## Crystals of four elements: minimum optical phonon frequency, Young's modulus and bulk modulus

The table below covers 12 crystals of four elements and gives the minimum optical phonon frequency, Young's modulus and bulk modulus of each. MACE-MPA-0 calculations in MACE supply every value.

| crystal | min. optical phonon at Γ (cm⁻¹) | Young's modulus (GPa) | bulk modulus (GPa) |
|---|---|---|---|
| TaNbGa2O8 (I-4m2) | 127.95 | 197 | 217.5 |
| Mn2Fe2Ni3Pd (Pmmm) | 124.90 | 207 | 152.2 |
| LiMgAuSn (F-43m) | 96.22 | 36 | 61.3 |
| Hf2SiGeO8 (Pm) | 91.94 | 281 | 210.1 |
| InFe2Co4Sb (R-3m) | 80.03 | 156 | 180.6 |
| ZrMoCS (P-6m2) | 61.35 | 175 | 166.5 |
| Zn4Te2SeS (Pmm2) | 50.93 | 60 | 50.9 |
| TaAsP4O10 (Pc) | 48.67 | 47 | 41.1 |
| PdPt3Si3Ge (Pm) | 36.29 | 162 | 169.0 |
| KLaHf2O6 (P4/mmm) | -68.70 | 229 | 172.4 |
| Ba2YNbO6 (Fm-3m) | -93.36 | 175 | 132.6 |
| TiSnS2O2 (Cmmm) | -255.33 | 119 | 84.2 |

The Young's modulus and the bulk modulus tend to rise together: a higher Young's modulus usually comes with a higher bulk modulus. Compare Mn2Fe2Ni3Pd with InFe2Co4Sb: Mn2Fe2Ni3Pd has a higher Young's modulus (207 GPa against 156 GPa), and still its bulk modulus is lower (152.2 GPa against 180.6 GPa). KLaHf2O6 and TaNbGa2O8 give another counterexample. Compared with TaNbGa2O8, KLaHf2O6 shows a higher Young's modulus (229 GPa versus 197 GPa) together with a lower bulk modulus (172.4 GPa versus 217.5 GPa). The Young's modulus ranges from 36 GPa for LiMgAuSn to 281 GPa for Hf2SiGeO8.

When the phonon table shows a negative frequency, the calculation has found an imaginary mode, so the structure is not stable in its present form.